Each row of the table is one of 12 films with (001) faces. The columns hold work function and surface energy, and these were computed in ABINIT with PBE.

| crystal | crystal structure | film | work function (eV) | surface energy (J/m²) |
|---|---|---|---|---|
| Te(001) | Pm-3m | 19.2 Å | 4.679 | 0.1 |
| V4GaS8(001) | F-43m | 9.8 Å | 5.074 | 0.3 |
| Sr(001) | fcc | 12.0 Å | 2.489 | 0.3 |
| ScP(001) | rock salt | 13.3 Å | 4.402 | 0.7 |
| AlCo2Bi(001) | P2_1 | 5.0 Å | 4.061 | 0.7 |
| Zr(001) | fcc | 4.5 Å | 3.995 | 1.3 |
| ZrN(001) | rock salt | 11.5 Å | 2.349 | 1.3 |
| PtSi(001) | Pnma | 12.0 Å | 4.731 | 1.4 |
| ZrC(001) | rock salt | 7.1 Å | 3.810 | 1.6 |
| W2MoSi6(001) | C222 | 13.3 Å | 4.258 | 2.0 |
| Zr2Ag(001) | I4/mmm | 12.1 Å | 3.736 | 2.3 |
| WSi2(001) | I4/mmm | 15.7 Å | 4.546 | 2.5 |

The work function and the surface energy show no clear relation in this table. Te(001) has a work function of 4.679 eV and PtSi(001) one of 4.731 eV, so the two are nearly equal in this respect. Their surface energy tells a different story: 0.1 J/m² for Te(001), 1.4 J/m² for PtSi(001). The largest work function in this set belongs to V4GaS8(001), and the smallest work function belongs to ZrN(001). Their values are 5.074 eV and 2.349 eV.